The table below gives the ionisation energy and surface energy of 8 films that contain oxygen, which I calculated with PBE in GPAW.

<table>
<tr><th>crystal</th><th>crystal structure</th><th>film</th><th>ionisation energy (eV)</th><th>surface energy (J/m²)</th></tr>
<tr><td>Ba2TaBiO6(010)</td><td>C2/m</td><td>9.1 Å</td><td>4.440</td><td>0.793</td></tr>
<tr><td>Mg3ZnO4(110)</td><td>P4/mmm</td><td>10.7 Å</td><td>4.868</td><td>0.794</td></tr>
<tr><td>TaNO(001)</td><td>C2/m</td><td>6.4 Å</td><td>5.994</td><td>1.080</td></tr>
<tr><td>BiSbO4(010)</td><td>Cmmm</td><td>14.9 Å</td><td>6.019</td><td>0.233</td></tr>
<tr><td>Ta2O5(110)</td><td>Cmmm</td><td>14.9 Å</td><td>6.458</td><td>0.600</td></tr>
<tr><td>HfTiO4(100)</td><td>Pmma</td><td>7.8 Å</td><td>6.767</td><td>0.721</td></tr>
<tr><td>HfO2(010)</td><td>Pca2_1</td><td>15.1 Å</td><td>7.027</td><td>1.822</td></tr>
<tr><td>GeSnO4(010)</td><td>Cmmm</td><td>10.0 Å</td><td>7.162</td><td>1.016</td></tr>
</table>

At the top end of ionisation energy is GeSnO4(010) with 7.162 eV. At the bottom end is Ba2TaBiO6(010) with 4.440 eV. In this set, knowing the surface energy of a crystal tells little about its ionisation energy.